**Computed band gap, volume per atom, formation energy and density of crystals of space group P4_2/mnm**

Recorded below are the band gap, volume per atom, formation energy and density of 8 crystals of space group P4_2/mnm. Every value was calculated with PBEsol using VASP 6.6.1.

```
crystal	band gap (eV)	volume per atom (Å³)	formation energy (eV/atom)	density (g/cm³)
AlSb	0.72	30.89	-0.038	4.0
AlN	3.76	10.89	-1.482	3.1
WO2	0.00	11.01	-1.970	10.9
AlAs	1.30	24.04	-0.365	3.5
CrO2	0.00	9.30	-2.000	5.0
TiNi4As2	0.00	12.51	-0.478	8.2
ZnF2	3.35	11.66	-2.300	4.9
AlP	1.67	21.44	-0.504	2.2
```

The density and the band gap broadly run against each other: crystals whose density is higher mostly have a smaller band gap. A departure from this is found for ZnF2 and AlAs. Although the density of ZnF2 is higher (4.9 g/cm³ versus 3.5 g/cm³), its band gap is larger (3.35 eV versus 1.30 eV).